# Calculated density, formation energy and volume per atom of crystals that contain tellurium

This table covers 16 crystals that contain tellurium. The density, formation energy and volume per atom shown for each were calculated with HSE06, with the unnamed code as the code.

| crystal | structure | density (g/cm³) | formation energy (eV/atom) | volume per atom (Å³) |
|---|---|---|---|---|
| ZnBeTeSe | P1 | 5.121 | −0.649 | 22.8 |
| Cu2HgSnTeSeS2 | Cm | 6.073 | −0.346 | 24.5 |
| YScAsTe | Cm | 5.646 | −1.618 | 24.7 |
| Ga2Cu2Te3S | C2 | 5.604 | −0.476 | 25.2 |
| Zn4CdTeSe4 | R3m | 5.353 | −0.759 | 25.4 |
| ZnBeTe2 | I-42d | 5.380 | −0.549 | 25.4 |
| CdAg2PbTeS3 | Cm | 5.723 | −0.286 | 27.5 |
| Zn2HgTe3 | I2_12_12_1 | 7.106 | −0.352 | 27.8 |
| CdCuAgGeTe4 | I-4 | 5.886 | −0.285 | 30.6 |
| GeSn4Te5 | I4 | 6.269 | −0.220 | 31.4 |
| HgZnTe2 | I-42d | 6.770 | −0.446 | 32.0 |
| HgZnTe2 | P3m1 | 6.734 | −0.427 | 32.1 |
| Sr5TeSe4 | I4/m | 4.550 | −2.185 | 32.2 |
| LiCuHgPbTe4 | I-4 | 6.351 | −0.368 | 32.3 |
| Al2HgTe4 | P-42m | 5.549 | −0.501 | 32.7 |
| Mg5CdTe6 | Pm | 4.066 | −0.969 | 34.0 |

The density and the formation energy mostly move together here. A crystal with a higher density usually also has a higher formation energy. One exception is HgZnTe2 (I-42d) compared with CdAg2PbTeS3: HgZnTe2 (I-42d) has the higher density of the two (6.770 g/cm³ against 5.723 g/cm³), yet its formation energy is lower (−0.446 eV/atom against −0.286 eV/atom).

The same happens with Zn2HgTe3 and GeSn4Te5. The density of Zn2HgTe3, at 7.106 g/cm³, is higher than the 6.269 g/cm³ of GeSn4Te5, but the formation energy of Zn2HgTe3 is lower, at −0.352 eV/atom against −0.220 eV/atom. A good pair to compare is YScAsTe and Al2HgTe4. Their densities are close, at 5.646 g/cm³ and 5.549 g/cm³, while their formation energies are well apart, at −1.618 eV/atom and −0.501 eV/atom. Looking at the density, Zn2HgTe3 comes out on top with 7.106 g/cm³, and Mg5CdTe6 comes last with 4.066 g/cm³. On average, the density is 6.431 g/cm³ for the 6 crystals that contain mercury and 5.360 g/cm³ for all others.